# Computed values of volume per atom and formation energy across crystals of space group Immm

For 9 crystals of space group Immm, the volume per atom and formation energy were calculated with PBE using VASP 6.6.1. The results are collected in the following table. The mean atomic mass listed in the table is not a result of the calculations but follows directly from the chemical formula.

| crystal | volume per atom (Å³) | mean atomic mass (u) | formation energy (eV/atom) |
|---|---|---|---|
| SnBi2SeS2 | 26.46 | 113 | -0.197 |
| Tm3Ni6Sn5 | 18.13 | 104 | -0.499 |
| Pr2TbFe3Ru8 | 17.34 | 101 | 0.040 |
| ErNiGe2 | 17.50 | 93 | -0.688 |
| Hf2NbN3 | 11.40 | 82 | -1.530 |
| WMo3Si8 | 13.61 | 58 | -0.454 |
| Zr2NbN3 | 11.67 | 53 | -1.512 |
| La3Ti2N3O4 | 13.48 | 52 | -2.507 |
| Ti2NbN3 | 10.01 | 38 | -1.502 |

There is a general tendency for the formation energy to be higher in crystals with a higher mean atomic mass. One departure from the trend concerns ErNiGe2 and WMo3Si8. With a mean atomic mass of 93 u, ErNiGe2 lies above WMo3Si8 at 58 u, but its formation energy, -0.688 eV/atom, is lower than that of WMo3Si8, -0.454 eV/atom. Descending one group of the periodic table gives the series Ti2NbN3 -1.502 eV/atom, Zr2NbN3 -1.512 eV/atom, Hf2NbN3 -1.530 eV/atom. The formation energy decreases steadily along it. The highest formation energy in the table belongs to Pr2TbFe3Ru8 (0.040 eV/atom), the lowest to La3Ti2N3O4 (-2.507 eV/atom).

Calculations with PBE commonly produce slightly enlarged volumes and, as a consequence, slightly low densities. The calculations give no indication of whether each of these crystals can be produced. Some of them have so far been described only in theory.